### A table of Young's modulus, Debye temperature and elastic constant C13 for crystals of three elements

The table below collects the Young's modulus, Debye temperature and elastic constant C13 for 17 crystals of three elements, computed with MACE-MPA-0 in MACE. The mean atomic mass column isn't a calculated result, since it simply follows from the formula.

```
crystal,structure,Young's modulus (GPa),mean atomic mass (u),elastic Debye temperature (K),C13 (GPa)
MgHg2Te3,P3m1,36.5,135,151,21
Ta3SnSe6,P6_3/mcm,80.2,114,231,32
Ga2BiAs,P3m1,44.4,106,180,28
Hf5B4N,R-3m,247.4,95,403,136
CoRhRu,P3m1,368.4,88,509,138
NiCu3Ru2,P-3m1,186.9,75,382,115
CoNi2Pd,P3m1,213.9,71,421,112
MgGa6Pd,P4/mmm,20.7,69,139,56
NaBiO2,R-3m,79.4,66,279,28
Ag3AsO3,R3c,40.5,64,196,51
LaY2N3,P-3m1,229.5,60,508,77
Al2CuAg,P4/mmm,64.6,56,264,83
GaInN2,R-3m,235.8,53,507,97
Co2BrN,P3m1,71.2,53,287,15
CuScO2,R-3m,115.7,35,440,96
Ti5SnN8,R-3m,208.1,34,592,139
Si7SnC8,P3m1,339.1,26,894,73
```

On the whole, Young's modulus and elastic constant C13 go up together, in the sense that crystals whose Young's modulus is higher mostly have a higher elastic constant C13. Take Si7SnC8 and NiCu3Ru2, though. The Young's modulus of Si7SnC8 is higher, 339.1 GPa to 186.9 GPa, but its elastic constant C13, at 73 GPa, is lower than the 115 GPa of NiCu3Ru2.